Results for point defects in crystals that contain sulfur: change in volume per atom and maximum atomic spin moment

Below are calculated change in volume per atom and maximum atomic spin moment for 6 point defects in crystals that contain sulfur. The values come from PBEsol calculations run in VASP 6.6.1.

| crystal | crystal structure | defect | change in volume (%) | max. spin moment of an atom (μB) |
|---|---|---|---|---|
| NaS | Cmcm | 25% Ca, +1.5% biaxial strain in the (11-20) plane | -3.030 | 0.261 |
| Li3NbS4 | P-43m | As-doped, cell of 32 atoms | 0.846 | 0.290 |
| MgS | wurtzite | 6.25% As | 1.181 | 0.306 |
| CaMgS2 | R-3m | Cu-doped, cell of 28 atoms | -1.115 | 0.387 |
| VAg3Se3S | R3m | Cl-doped, cell of 32 atoms | 2.125 | 1.033 |
| CuCSN | R3m | 25% Co | -3.178 | 1.516 |

Cl-doped VAg3Se3S marks the upper end of the change in volume per atom range with 2.125 %, and CuCSN with 25% Co the lower end with -3.178 %. In this set, knowing the maximum atomic spin moment gives no useful indication of the change in volume per atom.